Density, effective electron mass, mean nearest-neighbour distance and band gap of crystals that contain magnesium

The following table contains calculated values: the density, effective electron mass, mean nearest-neighbour distance and band gap of 12 crystals that contain magnesium, obtained with PBEsol in VASP.

\begin{tabular}{lrrrrr}
\hline
crystal & structure & density (g/cm³) & electron mass (mₑ) & mean nearest-neighbour distance (Å) & band gap (eV) \\
\hline
MgZnIn2Si2N6 & P1 & 5.327 & 0.250 & 1.853 & 1.81 \\
MgHfO3 & C2/m & 6.746 & 1.561 & 1.961 & 4.28 \\
MgZn5Cd2O8 & Pm & 5.692 & 0.105 & 1.991 & 0.43 \\
Mg2GeSn5O8 & Pm & 5.881 & 0.356 & 2.072 & 0.58 \\
MgZn4Se2S3 & R3m & 4.239 & 0.154 & 2.355 & 1.62 \\
Mg3Zn6Cd3Se8S4 & Cm & 4.586 & 0.123 & 2.415 & 1.14 \\
MgAg2GeSe4 & I-4 & 5.173 & 0.072 & 2.467 & 0.42 \\
Mg3ZnTe2SeS & Pm & 3.827 & 0.190 & 2.526 & 1.23 \\
MgZn5Te6 & R3 & 5.356 & 0.102 & 2.641 & 1.29 \\
Mg6Zn2Te7Se & Imm2 & 5.164 & 0.267 & 2.679 & 0.50 \\
Ca5MgSe6 & Cm & 2.933 & 0.291 & 2.712 & 2.94 \\
Mg3SbAs & P2/m & 3.812 & 0.235 & 2.731 & 0.35 \\
\hline
\end{tabular}

The mean nearest-neighbour distance and the density tend to move in opposite directions: where the mean nearest-neighbour distance is larger, the density is usually lower. Compare MgZn5Te6 with MgZn4Se2S3. The mean nearest-neighbour distance is larger for MgZn5Te6 (2.641 Å, against 2.355 Å), while the density of MgZn5Te6 is higher (5.356 g/cm³, against 4.239 g/cm³). Mg6Zn2Te7Se and Ca5MgSe6 have nearly the same mean nearest-neighbour distance (2.679 Å and 2.712 Å) but clearly different densities: 5.164 g/cm³ and 2.933 g/cm³. It is usual for PBEsol to give band gaps that are smaller than those measured.